Table: maximum atomic spin moment and gap between filled and empty levels for point defects in crystals that contain tin

For 15 point defects in crystals that contain tin I calculated the maximum atomic spin moment and gap between filled and empty levels with r2SCAN, using the unnamed code, and the following table sets out the results. I should add that the structures themselves were relaxed earlier with PBEsol, not with the method used for these values.

```
crystal      crystal structure                                                               defect  max. spin moment of an atom (μB)  gap between filled and empty levels (eV)
ZnSnP2                   I-42d                                          P vacancy, cell of 31 atoms                             0.086                                      0.00
MgSnO2                  P2_1/m                                           Ga-doped, cell of 32 atoms                             0.088                                      1.08
Ge3Sn3N8                    C2                            N vacancy (site 3 of 4), cell of 27 atoms                             0.089                                      0.07
Si4SnC5                     Cm                            C vacancy (site 3 of 5), cell of 29 atoms                             0.093                                      0.00
MgScGaSnN4                  Pm  Si-doped, +3.6% biaxial strain in the (100) plane, cell of 32 atoms                             0.232                                      0.59
TiSiGeSnO8                Imm2                                            P-doped, cell of 36 atoms                             0.388                                      1.16
SiGeSnN4                    Pm                                                              12.5% C                             0.445                                      1.14
HfSnO4                 P-42_1m                                         Sn vacancy, cell of 47 atoms                             0.490                                      0.00
Al2Cd3SnO8                  Cm                           Al vacancy (site 2 of 2), cell of 27 atoms                             0.542                                      0.00
Al4SnO8                   C2/m                           Al vacancy (4-fold site), cell of 25 atoms                             0.568                                      0.00
SnO2                  P4_2/mnm                                         Sn vacancy, cell of 23 atoms                             0.574                                      0.00
Ga4SiSnO10                Amm2                                                                 5% N                             0.596                                      1.25
Zr2HfSnS2O6               Fmm2                                           Cu-doped, cell of 24 atoms                             0.605                                      0.88
Sn3N4                     P31c                           Sn vacancy (site 1 of 2), cell of 27 atoms                             0.742                                      0.44
CuSnF6                     P-1                                         Cu vacancy, cell of 31 atoms                             1.158                                      0.00
```

A plot of gap between filled and empty levels against maximum atomic spin moment for these crystals would show no clear trend. With 0.088 μB and 0.089 μB, Ga-doped MgSnO2 and the N vacancy in Ge3Sn3N8 are almost equal in maximum atomic spin moment. Their gap between filled and empty levels, however, is 1.08 eV and 0.07 eV.